This entry collects calculated values of the density, band gap, volume per atom and formation energy for 10 crystals that contain hafnium. All calculations were carried out in GPAW at the rSCAN level.

```
crystal           structure  density (g/cm³)  band gap (eV)  volume per atom (Å³)  formation energy (eV/atom)
HfC               rock salt            12.66           0.00                  12.5                     -1.1477
HfRhBi         half-Heusler            12.51           0.59                  21.7                     -0.7393
HfH2               fluorite            11.52           0.00                   8.7                     -0.5536
HfRhSb         half-Heusler            10.88           1.23                  20.5                     -1.0491
Hf2SiN4              spinel             9.09           0.00                  11.5                     -1.4191
HfSeO          half-Heusler             8.76           1.34                  17.3                     -1.6348
HfSnO4                 Cmmm             8.14           3.10                  12.3                     -2.8395
HfGeO4                 Cmmm             7.97           2.17                  10.9                     -2.7332
HfSiC2                P-4m2             7.33           0.00                  13.1                     -0.0952
Ba4Zr2HfTiO12          I4mm             6.71           3.09                  14.2                     -3.5475
```

Taken as a whole, the data suggest that a higher formation energy is usually accompanied by a smaller band gap. The tendency does not hold for HfRhBi and Hf2SiN4. With a formation energy of -0.7393 eV/atom, HfRhBi exceeds Hf2SiN4 (-1.4191 eV/atom) in this respect, but its band gap of 0.59 eV is larger than that of Hf2SiN4, which is 0.00 eV. At the upper end of the formation energy values stands HfSiC2, with -0.0952 eV/atom. At the lower end stands Ba4Zr2HfTiO12, with -3.5475 eV/atom. Averaged over the 4 crystals that contain oxygen, the formation energy is -2.6888 eV/atom. For the others it is -0.8340 eV/atom.